Films with (10-10) faces: ionisation energy, electron affinity and minimum direct gap

This table covers 9 films with (10-10) faces. Listed are ionisation energy, electron affinity and minimum direct gap, calculated at the r2SCAN+rVV10 level with VASP. Geometries come from an earlier relaxation with PBEsol.

| crystal | crystal structure | film | ionisation energy (eV) | electron affinity (eV) | minimum direct gap (eV) |
|---|---|---|---|---|---|
| SiC(10-10) | NiAs type | 5.0 Å | 5.99 | 5.74 | 0.6 |
| InN(10-10) | wurtzite | 6.1 Å | 5.31 | 4.55 | 0.8 |
| Ge(10-10) | P6_3/mmc | 10.4 Å, H-capped | 4.45 | 3.51 | 0.9 |
| SnC(10-10) | wurtzite | 15.4 Å, H-capped | 4.61 | 2.85 | 1.8 |
| GaN(10-10) | wurtzite | 11.0 Å | 5.90 | 3.98 | 1.9 |
| ScGaO3(10-10) | P6_3/mmc | 8.6 Å | 5.48 | 3.61 | 2.4 |
| AlN(10-10) | wurtzite | 13.5 Å | 5.90 | 2.73 | 3.3 |
| MgO(10-10) | wurtzite | 14.3 Å | 5.70 | 2.25 | 3.6 |
| LiBr(10-10) | wurtzite | 10.7 Å | 7.42 | 1.76 | 5.7 |

- In most pairs of crystals, the one with the larger minimum direct gap has the smaller electron affinity.
- An exception: GaN(10-10) has a minimum direct gap of 1.9 eV against 0.9 eV for Ge(10-10), so the larger value, but an electron affinity of 3.98 eV against 3.51 eV, which is larger.
- ScGaO3(10-10) and SnC(10-10) also break the tendency. ScGaO3(10-10) has the larger minimum direct gap of the two, 2.4 eV against 1.8 eV, but its electron affinity of 3.61 eV is larger than the 2.85 eV of SnC(10-10).
- At the top of the minimum direct gap range is LiBr(10-10) with 5.7 eV. At the bottom is SiC(10-10) with 0.6 eV.